# Transverse speed of sound, elastic constant C11, elastic constant C44 and bulk modulus for a set of crystals of space group Fm-3m

This table gives calculated values of transverse speed of sound, elastic constant C11, elastic constant C44 and bulk modulus for 19 crystals of space group Fm-3m. The calculations were done with PET-MAD-S 1.6 in UPET.

| crystal | transverse speed of sound (km/s) | C11 (GPa) | C44 (GPa) | bulk modulus (GPa) |
|---|---|---|---|---|
| Cs2HfI6 | 1.05 | 15.67 | 7.0 | 11 |
| Rb2WCl6 | 1.21 | 18.34 | 9.2 | 15 |
| Cs2WCl6 | 1.37 | 20.13 | 9.7 | 13 |
| Cs2SeBrF6 | 0.98 | 29.38 | 1.9 | 17 |
| Cs2LiLaCl6 | 1.81 | 34.51 | 11.6 | 21 |
| Cs2LaAgCl6 | 1.55 | 40.12 | 7.2 | 24 |
| Cs2NaLaCl6 | 1.79 | 40.56 | 7.7 | 20 |
| Rb2KScH6 | 2.66 | 51.28 | 13.3 | 21 |
| Li6CdCl8 | 2.70 | 51.78 | 22.0 | 31 |
| Cs2CdPbF6 | 1.93 | 103.04 | 14.4 | 52 |
| Y6ZnGaC2 | 3.38 | 175.18 | 51.0 | 85 |
| Y6AlGaC2 | 3.72 | 182.67 | 61.5 | 87 |
| Ba2CaMoO6 | 3.41 | 238.96 | 53.0 | 116 |
| InPt7 | 1.55 | 253.00 | 56.0 | 206 |
| Ba2YTaO6 | 3.43 | 288.43 | 67.8 | 140 |
| AlRe3 | 1.89 | 316.50 | 110.6 | 285 |
| Sr2VAlO6 | 4.89 | 317.10 | 149.1 | 184 |
| Rh7Sn | 3.06 | 331.92 | 146.8 | 228 |
| AlRh7 | 3.43 | 365.23 | 167.7 | 237 |

The transverse speed of sound ranges from 0.98 km/s for Cs2SeBrF6 up to 4.89 km/s for Sr2VAlO6. Broadly speaking, where the transverse speed of sound is higher, the elastic constant C44 is higher as well. Compared with InPt7, Rb2KScH6 has the higher transverse speed of sound (2.66 km/s against 1.55 km/s), yet its elastic constant C44 of 13.3 GPa is lower than the 56.0 GPa of InPt7. Comparing Y6ZnGaC2 with AlRe3 gives another counter-example. Of the two, Y6ZnGaC2 has the higher transverse speed of sound, 3.38 km/s rather than 1.89 km/s, and yet the elastic constant C44 of Y6ZnGaC2, 51.0 GPa, is lower than the 110.6 GPa found for AlRe3.